# Calculated mean nearest-neighbour distance and surface energy of films with (110) faces

Listed below are the calculated mean nearest-neighbour distance and surface energy of 7 films with (110) faces. The calculations were done with PET-OMAD-S in UPET.

```
crystal       crystal structure    film  mean nearest-neighbour distance (Å)  surface energy (J/m²)
MgSnS2(110)              P4/mmm  11.2 Å                                2.587                  0.175
MgHgS2(110)              P4/mmm  13.6 Å                                2.615                  0.303
CdSe(110)           zinc blende  10.8 Å                                2.595                  0.343
HfGeTe4(110)             Cmc2_1   3.8 Å                                2.686                  0.457
CdS(110)              rock salt  13.3 Å                                2.626                  0.726
TiRu(110)             CsCl type   6.5 Å                                2.595                  2.665
TaC(110)              rock salt   4.7 Å                                2.162                  3.579
```

Of all entries, TaC(110) shows the highest surface energy, at 3.579 J/m², while MgSnS2(110) shows the lowest surface energy, at 0.175 J/m². In this table, the surface energy and the mean nearest-neighbour distance show no clear relation to each other.